The mean nearest-neighbour distance and work function of films that contain platinum

Listed below are 7 films that contain platinum with their mean nearest-neighbour distance and work function, each worked out in SIESTA with BLYP.

| crystal | crystal structure | film | mean nearest-neighbour distance (Å) | work function (eV) |
|---|---|---|---|---|
| CoNiPt(0001) | – | 12 Å, Pt at the surface | 2.452 | 5.077 |
| ZnNi2Pt(110) | – | 8 Å, Pt at the surface | 2.525 | 5.059 |
| Pt5Re2Mo3(100) | – | 11 Å, Re at the surface | 2.692 | 4.728 |
| PtMo(100) | – | 11 Å, Mo at the surface | 2.721 | 4.473 |
| Co2Pt5Mo3(100) | – | 11 Å, Co at the surface | 2.672 | 4.280 |
| Ti2Pt5Mo3(100) | – | 11 Å, Ti at the surface | 2.736 | 3.825 |
| Ca2ZnPt(010) | Amm2 | 6.3 Å | 2.798 | 1.990 |

No crystal here goes above the work function of CoNiPt(0001), which is 5.077 eV, or below that of Ca2ZnPt(010), which is 1.990 eV. The work function and the mean nearest-neighbour distance mostly pull in opposite directions here: a larger work function usually comes with a smaller mean nearest-neighbour distance. Not every crystal fits, though. Pt5Re2Mo3(100) has a larger work function than Co2Pt5Mo3(100) (4.728 eV against 4.280 eV), yet a larger mean nearest-neighbour distance (2.692 Å against 2.672 Å).